Calculated change in volume per atom and distance to the site's neighbours of point defects in crystals that contain germanium

Calculations with VASP at the PBEsol level have now been completed for 9 point defects in crystals that contain germanium, and the table gives their change in volume per atom and distance to the site's neighbours.

```
crystal      crystal structure                      defect  change in volume (%)  mean distance to neighbours (Å)
SiGe2Sn3N8                  Pm  Al-doped, cell of 28 atoms                  -1.3                           1.8658
Pd2SiGe                 P2_1/m                      25% Zn                   0.0                           2.6408
Si4Ge3Sn2C3               Pmm2  Ga-doped, cell of 24 atoms                   0.2                           2.3570
Co3Pt5Si7Ge                 Pm                    7.14% Al                   0.5                           2.5732
Ge5Sn7                    Pmm2                      10% As                   0.6                           2.6391
SiGe7                      R3m                    3.57% As                   1.1                           2.4889
Li2CdSiGe2                 R3m  Zn-doped, cell of 24 atoms                   1.1                           2.9116
SiGeSn2O8                 Cmmm  In-doped, cell of 24 atoms                   1.5                           2.1086
La2MgGeO6                  R-3  Bi-doped, cell of 70 atoms                   3.0                           2.1532
```

No clear connection between change in volume per atom and distance to the site's neighbours appears in these results. On average, the distance to the site's neighbours comes to 2.2426 Å for the 4 crystals that contain tin, against 2.5535 Å for the rest.